Data: elastic constant C13, formation energy and elastic constant C11 of 10 crystals of space group I4/mmm, each value calculated in the unnamed code with PBEsol.

```
crystal	C13 (GPa)	formation energy (eV/atom)	C11 (GPa)
CuPt8	235.70	-0.045	402
LiPt8	206.41	-0.171	406
GaNi7P2	165.53	-0.509	311
LiNi8	151.08	0.028	340
V7Fe	150.97	-0.109	281
V8Cr	145.57	-0.019	318
LaScP	55.86	-1.094	114
Sr2Ti2P2OF2	44.95	-2.462	199
CsRe2P2	31.73	-0.245	111
CsAgO	14.74	-0.791	41
```

In the table, CuPt8 has the highest elastic constant C13, at 235.70 GPa, and CsAgO has the lowest elastic constant C13, at 14.74 GPa. In most cases, a crystal whose elastic constant C13 is higher also has a higher elastic constant C11.

An exception: CuPt8, with a higher elastic constant C13 than LiPt8 (235.70 GPa against 206.41 GPa), has an elastic constant C11 of 402 GPa, which is lower than the 406 GPa of LiPt8. Mean elastic constant C13: 74.52 GPa for the 4 crystals that contain phosphorus, 150.75 GPa for the rest.